Films that contain manganese: surface energy, work function, net spin moment per atom and density of states near the Fermi level

The table lists the surface energy, work function, net spin moment per atom and density of states near the Fermi level of 8 films that contain manganese, which we calculate with PBEsol in Quantum ESPRESSO.

| crystal | crystal structure | film | surface energy (J/m²) | work function (eV) | net moment per atom (μB) | DOS within 0.2 eV of the Fermi level (states/eV per atom) |
|---|---|---|---|---|---|---|
| MnAl2Cu(110) | P4/mmm | 4.0 Å | 1.680 | 4.585 | 0.793 | 0.60 |
| MnCoB2(100) | Pmn2_1 | 4.5 Å | 3.432 | 5.117 | 0.570 | 0.55 |
| MnFeB2(010) | Pmc2_1 | 8.1 Å | 3.501 | 4.919 | 0.877 | 0.60 |
| Mn2CoIrGe2(11-20) | P-6m2 | 8.3 Å | 1.679 | 4.817 | 1.197 | 0.75 |
| MnFe2Ni3(001) | P2/m | 6.1 Å | 2.516 | 5.002 | 1.762 | 1.08 |
| MnSb(11-20) | NiAs type | 4.0 Å | 0.921 | 4.479 | 1.457 | 0.66 |
| SrMn2P2(11-20) | P-3m1 | 7.5 Å | 1.192 | 3.358 | 0.862 | 0.69 |
| MnFe2(001) | Fmmm | 17.9 Å | 2.936 | 5.056 | 1.707 | 1.19 |

Crystals with a larger net spin moment per atom mostly have a higher density of states near the Fermi level as well. One exception involves MnFeB2(010) and SrMn2P2(11-20). The net spin moment per atom of MnFeB2(010) is larger (0.877 μB against 0.862 μB), but its density of states near the Fermi level is lower (0.60 states/eV per atom against 0.69 states/eV per atom).